This table holds calculated maximum atomic spin moment and density of states near the Fermi level for 6 point defects in crystals that contain cobalt. The method was PBE, run in GPAW 26.7.0 with local orbitals.

| crystal | crystal structure | defect | max. spin moment of an atom (μB) | DOS within 0.4 eV of the Fermi level (states/eV per atom) |
|---|---|---|---|---|
| Co2B | I4/mcm | 25% C | 1.0 | 1.025 |
| CoSe2 | Pa-3 | 12.5% Cl | 0.7 | 0.641 |
| AlFeCo2 | Heusler | Ga-doped, cell of 32 atoms | 2.7 | 0.432 |
| Fe9Co7 | Pm-3m | Zn-doped, cell of 32 atoms | 2.7 | 0.711 |
| VCo2Sn | Heusler | 25% Al | 1.4 | 0.798 |
| Co | fcc | Al-doped, cell of 27 atoms | 1.6 | 1.145 |

Knowing the density of states near the Fermi level of a crystal in this table says little about its maximum atomic spin moment.